Below are the elastic constant C11, Poisson's ratio and longitudinal speed of sound of 7 crystals of three elements, each obtained from a PET-OMAD-S calculation in UPET.

```
crystal   structure  C11 (GPa)  Poisson's ratio  longitudinal speed of sound (km/s)
CdPbSe2      P4/mmm       89.0            0.304                                3.39
Cu3SbTe4      I-42m       71.3            0.359                                3.53
NaNO3          R-3c       60.1            0.271                                4.64
Ga2In5N7        R3m      225.6            0.320                                5.67
TiAlRu2     Heusler      336.4            0.295                                6.27
Y3InN4       I4/mmm      299.8            0.234                                6.68
ZrTi4N5        R-3m      452.8            0.254                                8.82
```

A higher Poisson's ratio mostly goes with a lower longitudinal speed of sound in this table. One case against the trend: for Cu3SbTe4 the Poisson's ratio is 0.359 and the longitudinal speed of sound is 3.53 km/s, for CdPbSe2 the Poisson's ratio is 0.304 and the longitudinal speed of sound is 3.39 km/s. The higher Poisson's ratio here comes with the higher longitudinal speed of sound. Of all entries, Cu3SbTe4 shows the highest Poisson's ratio (0.359) and Y3InN4 the lowest Poisson's ratio (0.234).